## Calculated Fermi velocity and formation energy of crystals of space group R3m that contain sulfur

The table below holds the Fermi velocity and formation energy of 14 crystals of space group R3m that contain sulfur. All values were calculated with PBEsol in GPAW.

```
crystal  mean Fermi velocity (×10⁵ m/s)  formation energy (eV/atom)
BiS3                               3.99                      0.1310
CuGeTeS                            7.02                     −0.1100
CuBiS2                             4.51                     −0.1297
NiGeTeS                            6.53                     −0.1407
InAuSeS                            5.67                     −0.2225
InAgTeS                            5.30                     −0.2366
PtPbTeS                            6.99                     −0.2513
InCuTeS                            3.51                     −0.2911
MnCdSeS                            3.23                     −0.3811
VAgS2                              3.51                     −0.5851
NbVCS                              3.50                     −0.8185
NaVS2                              0.84                     −1.0440
ScNbCS                             3.23                     −1.1666
NaMoSO                             4.49                     −1.1805
```

- Of the crystals listed, CuGeTeS has the highest Fermi velocity, at 7.02 ×10⁵ m/s, and NaVS2 the lowest Fermi velocity, at 0.84 ×10⁵ m/s.
- The formation energy and the Fermi velocity tend to increase together across the table.
- An exception is BiS3: its formation energy is higher than that of PtPbTeS (0.1310 eV/atom against −0.2513 eV/atom), yet its Fermi velocity is lower (3.99 ×10⁵ m/s against 6.99 ×10⁵ m/s).
- The 3 crystals that contain vanadium have a mean Fermi velocity of 2.62 ×10⁵ m/s, the others one of 4.95 ×10⁵ m/s.